# Results for crystals of the CsCl type, Young's modulus and density

With PBE in SIESTA 5.4.2, the Young's modulus and density were calculated for 13 crystals of the CsCl type. The results are listed in the table.

| crystal | Young's modulus (GPa) | density (g/cm³) |
|---|---|---|
| HfOs | 305 | 17.624 |
| TiRu | 286 | 8.404 |
| RuSi | 273 | 8.380 |
| HfRu | 249 | 13.515 |
| ScCu | 119 | 5.262 |
| LuAu | 116 | 14.100 |
| HfPt | 95 | 16.765 |
| MgAg | 80 | 5.888 |
| LuHg | 72 | 13.463 |
| LiMg | 48 | 1.285 |
| CaLa | 39 | 3.805 |
| SrCa | 21 | 2.308 |
| KNa | 7 | 0.994 |

Of all entries, the density of HfOs is highest (17.624 g/cm³). That of KNa is lowest (0.994 g/cm³). A tendency is seen between Young's modulus and density. Where the Young's modulus is higher, the density is mostly higher too.

One exception is TiRu compared with HfPt: TiRu has the higher Young's modulus of the two (286 GPa against 95 GPa), yet its density is lower (8.404 g/cm³ against 16.765 g/cm³). The tendency is likewise broken by ScCu and LuHg. For ScCu, a Young's modulus of 119 GPa is obtained. For LuHg, 72 GPa is obtained. So ScCu has the higher Young's modulus. Its density of 5.262 g/cm³ is still lower than that of LuHg (13.463 g/cm³).